Computed volume per atom and density for crystals that contain zirconium

For 9 crystals that contain zirconium, the table gives the volume per atom and density as calculated with PBEsol in the unnamed plane-wave code. Unlike the other columns, the mean atomic mass follows directly from the formula.

```
crystal        structure  mean atomic mass (u)  volume per atom (Å³)  density (g/cm³)
Ca2ZrTiO6         P4/mcc                  31.5                12.028             4.35
ZrSiGe4Sn2            Pm                  80.9                26.675             5.04
Zr5HfN8              I-4                  53.3                15.498             5.71
ScZrN2            P4/mmm                  41.0                11.445             5.96
ZrNbSi2             Immm                  60.1                16.506             6.04
Zr3HfSi4Se2S2       I4mm                  65.5                17.239             6.31
ZrC            NiAs type                  51.6                12.707             6.75
Ba2ZrPdO6          Fm-3m                  56.8                13.449             7.02
ZrTaV4             I-4m2                  79.3                15.231             8.65
```

Where the volume per atom is larger, the mean atomic mass is mostly higher as well. ZrNbSi2 runs against this tendency: its volume per atom is larger than that of ZrTaV4 (16.506 Å³ vs. 15.231 Å³), but its mean atomic mass is lower (60.1 u vs. 79.3 u).